### Minimum optical phonon frequency and mean nearest-neighbour distance of crystals that contain bismuth

Listed here are 20 crystals that contain bismuth with their minimum optical phonon frequency and mean nearest-neighbour distance. The values come from calculations with PBE, run in VASP. The mean atomic mass is not a calculated result. It follows from the chemical formula.

<table>
<tr><th>crystal</th><th>structure</th><th>min. optical phonon at Γ (cm⁻¹)</th><th>mean atomic mass (u)</th><th>mean nearest-neighbour distance (Å)</th></tr>
<tr><td>BiVO4</td><td>I4_1/a</td><td>57</td><td>54</td><td>1.86</td></tr>
<tr><td>Sc2AlBiO6</td><td>R3</td><td>109</td><td>42</td><td>2.02</td></tr>
<tr><td>Li6AgBiO6</td><td>R-3m</td><td>-59</td><td>32</td><td>2.03</td></tr>
<tr><td>NiBiO3</td><td>R3c</td><td>71</td><td>63</td><td>2.05</td></tr>
<tr><td>Ga2BiN3</td><td>P3m1</td><td>30</td><td>65</td><td>2.07</td></tr>
<tr><td>Ba2TaBiO6</td><td>Pmm2</td><td>-30</td><td>76</td><td>2.14</td></tr>
<tr><td>KBiO3</td><td>cubic perovskite</td><td>118</td><td>59</td><td>2.32</td></tr>
<tr><td>LuBi2ClO4</td><td>P4/mmm</td><td>53</td><td>87</td><td>2.41</td></tr>
<tr><td>AlGa3Bi2P2</td><td>Amm2</td><td>30</td><td>90</td><td>2.52</td></tr>
<tr><td>AlGaBiSb</td><td>R3m</td><td>36</td><td>107</td><td>2.72</td></tr>
<tr><td>Ca4Bi2O</td><td>I4/mmm</td><td>34</td><td>85</td><td>2.73</td></tr>
<tr><td>CuAuSnBi</td><td>P3m1</td><td>67</td><td>147</td><td>2.74</td></tr>
<tr><td>Li2AgBi</td><td>Cmcm</td><td>15</td><td>83</td><td>2.85</td></tr>
<tr><td>GaInBi2</td><td>P-4m2</td><td>26</td><td>151</td><td>2.85</td></tr>
<tr><td>Y2Pt2BiSb</td><td>R3m</td><td>62</td><td>150</td><td>2.86</td></tr>
<tr><td>AlIn3Bi4</td><td>P-43m</td><td>19</td><td>151</td><td>2.87</td></tr>
<tr><td>K2CuBiBr6</td><td>Fm-3m</td><td>-39</td><td>83</td><td>2.92</td></tr>
<tr><td>PtBi4</td><td>P4/nbm</td><td>41</td><td>206</td><td>2.96</td></tr>
<tr><td>BiSbTe2Se</td><td>Cm</td><td>32</td><td>133</td><td>2.98</td></tr>
<tr><td>KMgBi</td><td>P4/nmm</td><td>54</td><td>91</td><td>3.25</td></tr>
</table>

- No clear relation between minimum optical phonon frequency and mean nearest-neighbour distance appears in this table.
- In this set the minimum optical phonon frequency is highest for KBiO3 (118 cm⁻¹) and lowest for Li6AgBiO6 (-59 cm⁻¹).
- LuBi2ClO4 and KMgBi have nearly the same minimum optical phonon frequency, 53 cm⁻¹ and 54 cm⁻¹, but clearly different mean nearest-neighbour distances, 2.41 Å and 3.25 Å.

Where a phonon frequency in the table is negative, it should be read as imaginary. The structure in that case is not stable in this form. Not all of these crystals need exist outside of calculations, since calculations of this kind do not show whether they can be made.